# Calculated values of Fermi velocity and density of states near the Fermi level across crystals of space group Pmmm

For 16 crystals of space group Pmmm, we calculated the Fermi velocity and density of states near the Fermi level with PBE, using CP2K 2026.2, and the results are collected in the table below. The calculations start from structures that had already been relaxed with PBEsol. Unlike the other columns, the mean atomic mass comes from the formula rather than from the calculations.

| crystal | mean Fermi velocity (×10⁵ m/s) | mean atomic mass (u) | DOS within 0.2 eV of the Fermi level (states/eV per atom) |
|---|---|---|---|
| ScTaH2 | 3.556 | 57 | 0.37 |
| NiRu3 | 3.804 | 90 | 1.20 |
| AlCoNiIr | 2.495 | 84 | 1.18 |
| ScZrGa2 | 3.455 | 69 | 0.79 |
| NbAlCoNi | 3.415 | 59 | 0.78 |
| NbW2Mo | 7.719 | 139 | 0.41 |
| TiTaAl2 | 4.267 | 71 | 0.61 |
| Fe2PdPt | 4.583 | 103 | 0.63 |
| HfTaSi2 | 5.950 | 104 | 0.51 |
| ZrVSi2 | 3.843 | 50 | 0.73 |
| Ta2AlGa | 5.758 | 115 | 0.39 |
| Fe2NiPt | 4.392 | 91 | 0.59 |
| FeNiPdRh | 3.835 | 81 | 0.71 |
| Hf2SiGe | 4.693 | 114 | 0.44 |
| ScVAl2 | 2.772 | 37 | 0.82 |
| Zr2SiGe | 3.936 | 71 | 0.43 |

As a rule, though not without exceptions, a higher mean atomic mass goes along with a higher Fermi velocity in this set. The trend does not hold for AlCoNiIr and ZrVSi2. Although the mean atomic mass of AlCoNiIr, 84 u, is higher than that of ZrVSi2, 50 u, its Fermi velocity is lower, at 2.495 ×10⁵ m/s against 3.843 ×10⁵ m/s. Among these crystals, NbW2Mo has the highest Fermi velocity at 7.719 ×10⁵ m/s, while AlCoNiIr has the lowest at 2.495 ×10⁵ m/s.

Calculations of this kind do not show whether all of these crystals can be made, and some of them exist only on paper.